**Calculated bulk modulus and mean nearest-neighbour distance of crystals that contain lead**

The table below lists the calculated bulk modulus and mean nearest-neighbour distance of 12 crystals that contain lead, obtained with GFN1-xTB in tblite. The mean atomic mass is not a calculated result: it follows directly from the formula.

| crystal | bulk modulus (GPa) | mean atomic mass (u) | mean nearest-neighbour distance (Å) |
|---|---|---|---|
| Si4Ge5Pb (I-4m2) | 69 | 68 | 2.499 |
| Mo6PbSe4S4 (P-1) | 66 | 82 | 2.601 |
| Si5PbN8 (Pm) | 145 | 33 | 1.781 |
| Si2Ge4SnPb (P3m1) | 60 | 84 | 2.511 |
| Si2Ge4SnPb (Cm) | 66 | 84 | 2.500 |
| Si5PbC6 (Cm) | 186 | 35 | 1.942 |
| Ge3Sn4Pb (P3m1) | 61 | 112 | 2.654 |
| Si9Ge2PbC12 (P3m1) | 191 | 31 | 1.945 |
| ZnPb3Te3Se (P4/mmm) | 81 | 144 | 2.995 |
| Si2Ge4SnPb (Fmm2) | 65 | 84 | 2.535 |
| Si4PbC5 (I-4m2) | 183 | 38 | 1.964 |
| Si2Ge4SnPb (I-4) | 69 | 84 | 2.510 |

Reading down the column, Si9Ge2PbC12 has the highest bulk modulus, 191 GPa, and Si2Ge4SnPb (P3m1) the lowest, 60 GPa. As a rule, though not without exceptions, a higher bulk modulus goes with a lower mean atomic mass in this table. Compare ZnPb3Te3Se with Mo6PbSe4S4. With 81 GPa against 66 GPa, ZnPb3Te3Se has the higher bulk modulus, and still its mean atomic mass is higher: 144 u against 82 u. Averaged over the 3 crystals that contain carbon, the bulk modulus comes to 187 GPa, compared with 76 GPa for the rest. As for making these crystals, the calculations leave the question open. Some of them exist only on paper.